**Table of calculated lattice parameter a and formation energy: crystals with the Heusler structure**

This table gives calculated values, not measured ones: the lattice parameter a and formation energy of 9 crystals with the Heusler structure, obtained with PBE in GPAW.

```
crystal  a (Å)  formation energy (eV/atom)
AgPd2Ru   6.34                        0.35
InSn2Sb   7.64                        0.11
AlNi2Ge   5.83                       −0.37
Li2AlAg   6.29                       −0.16
Mg2PdPt   6.35                       −0.78
TaAlFe2   5.92                       −0.45
MgFeCo2   5.82                        0.06
V2RuW     6.09                       −0.19
NbAl2Ni   6.16                       −0.16
```

The largest lattice parameter a belongs to InSn2Sb (7.64 Å), the smallest to MgFeCo2 (5.82 Å). In this table, the lattice parameter a and the formation energy show no clear relation. AgPd2Ru and Li2AlAg have nearly the same lattice parameter a (6.34 Å and 6.29 Å) but clearly different values of the formation energy (0.35 eV/atom and −0.16 eV/atom).